Outward shift of the neighbours and maximum shift of a host atom in a set of tellurium vacancies

We used MACE 0.3.16 with MACE-MPA-0 to calculate the outward shift of the neighbours and maximum shift of a host atom of 16 tellurium vacancies. The table shows what came out.

```
crystal      crystal structure                                                                   defect  mean outward shift of neighbours (Å)  max. shift of a host atom (Å)
PbTe                 rock salt                                             Te vacancy, cell of 31 atoms                                 0.077                           0.08
LaSbTe                  P4/nmm                                             Te vacancy, cell of 23 atoms                                 0.105                           0.15
Bi2Sb2Te3S3                  –                        Te vacancy (site 2 of 3), sheet, cell of 19 atoms                                -0.024                           0.22
SnBiSbTe4                    –              Te vacancy (next to 3 Bi and 3 Sn), sheet, cell of 27 atoms                                -0.077                           0.24
GaIn2Te3                  Immm                               Te vacancy (site 1 of 2), cell of 29 atoms                                 0.182                           0.26
MoTeSe                       –                                      Te vacancy, sheet, cell of 35 atoms                                -0.130                           0.31
BeGeTeC             I2_12_12_1      Te vacancy, +3% biaxial strain in the (010) plane, cell of 31 atoms                                -0.100                           0.33
RbFeTe2                   C2/c                                             Te vacancy, cell of 31 atoms                                 0.565                           0.59
GeTe                        Cm  Te vacancy, −1.6% biaxial strain in the (10-10) plane, cell of 31 atoms                                -0.144                           0.61
Ge6Te5Se                    Cm                               Te vacancy (site 1 of 5), cell of 35 atoms                                -0.179                           0.68
MgTe                    Cmc2_1  Te vacancy, +1.5% biaxial strain in the (10-10) plane, cell of 31 atoms                                -0.601                           0.69
Hg3Te2S                   P3m1                               Te vacancy (site 1 of 2), cell of 23 atoms                                 0.573                           0.69
ZnCdTe2                   P3m1                     Te vacancy (next to 3 Cd and 1 Zn), cell of 35 atoms                                -0.338                           0.79
Mg2Zn4Te5Se               P3m1                               Te vacancy (site 4 of 5), cell of 35 atoms                                -0.022                           1.19
MgZnTe2                   P3m1                              Te vacancy (next to 4 Zn), cell of 31 atoms                                 0.043                           1.71
La5AgTe8                   I-4                               Te vacancy (site 1 of 2), cell of 27 atoms                                 0.116                           2.07
```

Of all the crystals in the table, the Te vacancy in Hg3Te2S has the largest outward shift of the neighbours (0.573 Å) and the Te vacancy in MgTe the smallest (-0.601 Å). We looked for a link between the outward shift of the neighbours and the maximum shift of a host atom, but in this table there is no clear one.